Using PBEsol in the unnamed plane-wave code, we obtain the distance to the site's neighbours, substitution energy and maximum gap near the Fermi level of 10 point defects in crystals that contain indium. The table below lists the results.

| crystal | crystal structure | defect | mean distance to neighbours (Å) | substitution energy (eV) | max. gap near the Fermi level (eV) |
|---|---|---|---|---|---|
| ScZnInO4 | R3m | Al-doped, cell of 28 atoms | 2.0184 | -2.400 | 1.9 |
| CuInS2 | P-4m2 | Pb-doped, cell of 32 atoms | 2.6967 | 1.272 | 0.5 |
| InTe | – | Sn-doped, sheet, cell of 36 atoms | 2.9075 | 0.968 | 1.1 |
| InBiO3 | R3c | Tl-doped, cell of 40 atoms | 2.2728 | 2.375 | 2.5 |
| Sc2GaIn2N5 | R3m | S-doped, cell of 40 atoms | 2.4403 | 1.527 | 0.8 |
| Ba2In2O5 | Ima2 | Cd-doped, cell of 36 atoms | 2.2669 | 2.456 | 1.0 |
| NbInO4 | P2/c | Ga-doped, cell of 24 atoms | 2.0367 | -0.279 | 3.2 |
| ScInS2 | P6_3/mmc | Te-doped, cell of 32 atoms | 2.8938 | 1.249 | 0.5 |
| In2S3 | R-3c | Br-doped, cell of 30 atoms | 2.9351 | 0.176 | 0.3 |
| Sc3Ga2InN6 | Cm | Pb-doped, cell of 48 atoms | 2.3736 | 2.721 | 1.0 |

The table shows a general tendency for the distance to the site's neighbours to decrease as the maximum gap near the Fermi level increases, although not in every case. Compared with S-doped Sc2GaIn2N5, Sn-doped InTe has a larger maximum gap near the Fermi level, 1.1 eV against 0.8 eV, but a distance to the site's neighbours that is larger, 2.9075 Å against 2.4403 Å. The distance to the site's neighbours ranges from 2.0184 Å for Al-doped ScZnInO4 to 2.9351 Å for Br-doped In2S3. The energies given are for neutral defects whose atoms are exchanged with the pure elements.